The table lists minimum direct gap, effective hole mass and effective electron mass for 12 crystals of four elements, all computed with vdW-DF-cx in SIESTA 5.4.2. The structures were relaxed with PBE beforehand.

```
crystal,structure,minimum direct gap (eV),hole mass (mₑ),electron mass (mₑ)
Cs2SnPbCl6,P4/mmm,1.4,0.15,0.240
Ba2SrTi3O9,P4mm,2.4,1.26,0.620
CaSc2HfO6,R32,2.9,0.79,0.538
Sr2CaTi2O7,I4mm,2.2,1.33,0.593
Mg2Zn2Te3Se,R3m,1.4,0.29,0.124
LaYTa2O8,P2,4.1,2.29,1.758
Al4SbAs2P,Amm2,0.7,0.23,0.169
CsRbSn2Br6,P4/mmm,0.7,0.07,0.138
MgZnSn2O6,R3,1.9,2.29,0.223
Y2ZrS2N2,P-6m2,0.8,0.23,0.652
ZrHfPb2O6,Pmm2,2.8,0.61,0.344
CsRbPb2Br6,P4/mmm,1.8,0.17,0.219
```

Mean minimum direct gap: 2.7 eV for the 6 crystals that contain oxygen, 1.1 eV for the others. The minimum direct gap and the effective hole mass tend to move together: larger minimum direct gap, larger effective hole mass. Compare CaSc2HfO6 and MgZnSn2O6: the minimum direct gap of CaSc2HfO6 is larger (2.9 eV against 1.9 eV), while its effective hole mass is smaller (0.79 mₑ against 2.29 mₑ).